Overview of the density of states near the Fermi level and work function of films that contain carbon

Using SIESTA with WC, I obtained the density of states near the Fermi level and work function of 11 films that contain carbon, listed in the table below. Prior to these calculations, the crystal structures were relaxed with PBEsol.

| crystal | crystal structure | film | DOS within 0.2 eV of the Fermi level (states/eV per atom) | work function (eV) |
|---|---|---|---|---|
| Zr2Ti2CN3(11-20) | R3m | 6.3 Å | 0.42 | 2.9 |
| Ti4CN3(110) | P4/mmm | 10.6 Å | 0.43 | 3.1 |
| Ti3NbCN3(010) | Cm | 4.5 Å | 0.47 | 3.3 |
| TaNbC2(11-20) | R-3m | 9.4 Å | 0.38 | 3.8 |
| TiTaC2(11-20) | R-3m | 4.6 Å | 0.56 | 3.8 |
| HfC(001) | rock salt | 9.2 Å | 0.14 | 3.8 |
| TaC(110) | zinc blende | 10.2 Å | 0.41 | 3.9 |
| V2PC(11-20) | P6_3/mmc | 7.6 Å | 0.83 | 4.2 |
| Ga3InC3(11-20) | P-6m2 | 6.9 Å | 0.27 | 4.4 |
| Co2C(100) | Pnnm | 6.5 Å | 1.01 | 4.5 |
| Si3C(11-20) | R3m | 5.0 Å | 0.36 | 5.0 |

The lowest density of states near the Fermi level in this set is that of HfC(001) (0.14 states/eV per atom), and the highest is that of Co2C(100) (1.01 states/eV per atom). In this table I see no clear relation between the density of states near the Fermi level and the work function.